**Computed minimum direct gap and effective electron mass of crystals that contain oxygen**

For 10 crystals that contain oxygen we calculated the minimum direct gap and effective electron mass with PBEsol in SIESTA, and the table collects the results. The crystal structures were relaxed beforehand with PBE, and these calculations start from those structures. The mean atomic mass is just the formula's atomic masses averaged, so it is not an output of the calculations.

| crystal | structure | minimum direct gap (eV) | mean atomic mass (u) | electron mass (mₑ) |
|---|---|---|---|---|
| LaLuO3 | P3m1 | 4.3 | 72.4 | 1.1 |
| NaHf2BiO6 | P4mm | 2.6 | 68.5 | 0.9 |
| Zr3Hf2O10 | C2/m | 3.5 | 52.7 | 0.9 |
| HfO2 | Pnma | 4.7 | 70.2 | 0.7 |
| Si2SnO6 | C222 | 3.1 | 30.1 | 0.7 |
| SrCaHf2O6 | Pmm2 | 3.9 | 58.1 | 0.6 |
| Sr3Ti2SnO9 | P4/mmm | 2.2 | 41.4 | 0.6 |
| Ta2O5 | Pmmn | 2.8 | 63.1 | 0.4 |
| Al3InO6 | Cm | 2.5 | 29.2 | 0.3 |
| LaAl2BiO6 | I-42m | 2.5 | 49.8 | 0.3 |

If you scan the minimum direct gap column, the top value belongs to HfO2 with 4.7 eV and the bottom value to Sr3Ti2SnO9 with 2.2 eV. The minimum direct gap and the mean atomic mass mostly go up together here. Where the minimum direct gap is larger, the mean atomic mass is usually higher too. Not every pair fits. For Zr3Hf2O10 the minimum direct gap is 3.5 eV and for NaHf2BiO6 it is 2.6 eV, so Zr3Hf2O10 is ahead there. Its mean atomic mass, however, is lower: 52.7 u for Zr3Hf2O10, 68.5 u for NaHf2BiO6.